The table below lists volume per atom, density and effective electron mass for 10 crystals that contain titanium, all calculated with rev-vdW-DF2 in CP2K.

| crystal | structure | volume per atom (Å³) | density (g/cm³) | electron mass (mₑ) |
|---|---|---|---|---|
| TiCoSb | half-Heusler | 17.1 | 7.39 | 2.23 |
| La2Ti2O7 | Cmc2_1 | 12.8 | 5.74 | 1.60 |
| TiO2 | Fd-3m | 24.6 | 1.80 | 0.95 |
| Ti3GeO8 | Cmmm | 10.4 | 4.60 | 0.83 |
| CaTiO3 | P4mm | 11.8 | 3.82 | 0.63 |
| BaTiO3 | P4mm | 13.2 | 5.85 | 0.61 |
| SrTiO3 | Imma | 12.1 | 5.04 | 0.59 |
| SrTiO3 | P4mm | 12.1 | 5.03 | 0.57 |
| SrTiO3 | cubic perovskite | 12.1 | 5.03 | 0.55 |
| HfTiC2 | R3m | 14.5 | 7.19 | 0.53 |

Volume per atom and effective electron mass show no clear relation here.